### Volume per atom, formation energy and band gap for crystals that contain cadmium: calculated values

The table below gives the volume per atom, formation energy and band gap of 7 crystals that contain cadmium, as calculated with PBEsol in the unnamed plane-wave code. No calculation was needed for the mean atomic mass, since it follows from the formula.

```
crystal	structure	volume per atom (Å³)	mean atomic mass (u)	formation energy (eV/atom)	band gap (eV)
CdCu2SnSe4	I-42m	24.00	84.26	-0.339	0.000
Cd4Sn2Te3Se3	Cm	25.94	108.90	-0.367	0.000
SrCd2AsP	P4mm	27.04	83.67	-0.470	0.657
Mg4Cd5HgTe10	C222	33.86	106.79	-0.532	1.071
Mg3ZnCd2Te6	P31m	32.65	94.06	-0.600	1.300
Mg5CdTe6	Pm	33.50	83.29	-0.751	1.930
Cd4SiGeO8	I-4	13.98	48.45	-1.616	1.357
```

A tendency can be seen for the band gap to be smaller where the formation energy is higher. An exception is seen with Mg5CdTe6 and Cd4SiGeO8: Mg5CdTe6 has the higher formation energy (−0.751 eV/atom against −1.616 eV/atom), yet its band gap (1.930 eV) is larger than that of Cd4SiGeO8 (1.357 eV). The formation energy is highest for CdCu2SnSe4 (−0.339 eV/atom) and lowest for Cd4SiGeO8 (−1.616 eV/atom).

Measured band gaps are usually larger than those calculated with PBEsol.